Calculations with AM05 in VASP gave the formation energy and maximum zone-centre phonon frequency without LO shift listed here for 8 crystals that contain indium.

```json
[
  {"crystal": "In3Sb2P", "structure": "Imm2", "formation energy (eV/atom)": -0.11, "max. phonon at Γ, no LO shift (cm⁻¹)": 297.3},
  {"crystal": "MgInSb", "structure": "half-Heusler", "formation energy (eV/atom)": 0.10, "max. phonon at Γ, no LO shift (cm⁻¹)": 146.1},
  {"crystal": "In4Sb3P", "structure": "P-43m", "formation energy (eV/atom)": -0.09, "max. phonon at Γ, no LO shift (cm⁻¹)": 270.1},
  {"crystal": "InIr3", "structure": "Cu3Au type", "formation energy (eV/atom)": 0.15, "max. phonon at Γ, no LO shift (cm⁻¹)": 207.4},
  {"crystal": "In2Pd", "structure": "P4/mmm", "formation energy (eV/atom)": -0.36, "max. phonon at Γ, no LO shift (cm⁻¹)": 174.9},
  {"crystal": "InAu2", "structure": "I4/mmm", "formation energy (eV/atom)": -0.15, "max. phonon at Γ, no LO shift (cm⁻¹)": 151.0},
  {"crystal": "InTlSeS", "structure": "R3m", "formation energy (eV/atom)": -0.47, "max. phonon at Γ, no LO shift (cm⁻¹)": 222.8},
  {"crystal": "In2Ir", "structure": "P4/mmm", "formation energy (eV/atom)": -0.10, "max. phonon at Γ, no LO shift (cm⁻¹)": 202.6}
]
```

InIr3 has the highest formation energy, 0.15 eV/atom, while InTlSeS has the lowest, -0.47 eV/atom. The maximum zone-centre phonon frequency without LO shift and the formation energy show no clear relation in this table.